### Crystals that contain oxygen, computed electronic permittivity and density

This table covers 17 crystals that contain oxygen. The columns give electronic permittivity and density, calculated with r2SCAN in the unnamed plane-wave code.

```
crystal    structure  electronic relative permittivity  density (g/cm³)
Ga2O3           R-3c                              4.00            6.457
TiZnO3           R-3                              5.32            5.199
Ba3Ta2O8        R-3m                              3.46            6.589
NbAlO4          C2/m                              3.90            4.329
SnO2          P6_222                              2.77            3.670
ThO2          rutile                              4.01            8.447
YTa3O9          Pnma                              5.07            8.510
YNbO4           C2/m                              3.98            4.448
TiGe3O8        P-4m2                              2.38            2.523
LiO         P6_3/mmc                              2.88            2.392
CdSnO3           R-3                              4.33            7.129
Y2TaNbO8          C2                              4.39            6.533
HfSn3O8           P2                              4.22            7.656
Rb2IBrO6         R3m                              2.97            4.260
Th4SeS3O4       I4mm                              6.90            8.873
Si2N2O        Cmc2_1                              3.19            2.804
HfSiO4            P2                              2.79            4.886
```

- Th4SeS3O4 has the highest density in the table, 8.873 g/cm³. The lowest density belongs to LiO, with 2.392 g/cm³.
- Crystals with a higher density mostly have a higher electronic permittivity as well.
- ThO2 and TiZnO3 break the trend. The density is higher for ThO2 (8.447 g/cm³) than for TiZnO3 (5.199 g/cm³). The electronic permittivity is lower for ThO2 (4.01) than for TiZnO3 (5.32).
- Split the table by whether the crystals contain tantalum. The 3 that do have a mean density of 7.211 g/cm³. The others have a mean of 5.220 g/cm³.